Crystals that contain rubidium: band gaps

Below are band gaps of 8 crystals that contain rubidium, calculated with LDA (VWN) using FLEUR MaX-R8.1. Geometries come from a prior relaxation with r2SCAN. Unlike the other columns, the mean atomic mass needs no calculation beyond the formula.

\begin{tabular}{lrr}
\hline
crystal & band gap (eV) & mean atomic mass (u) \\
\hline
CsRbBr2 (P4/mmm) & 3.851 & 95 \\
RbBr (CsCl type) & 3.674 & 83 \\
RbTaO3 (cubic perovskite) & 1.987 & 63 \\
Rb2HgF4 (I4/mmm) & 1.655 & 64 \\
RbCdP (P4/nmm) & 0.277 & 76 \\
RbIn6Au4 (P-6m2) & 0.000 & 142 \\
RbWO3 (cubic perovskite) & 0.000 & 63 \\
RbIn6Ag4 (P-6m2) & 0.000 & 110 \\
\hline
\end{tabular}

In this table, band gap and mean atomic mass show no clear relation.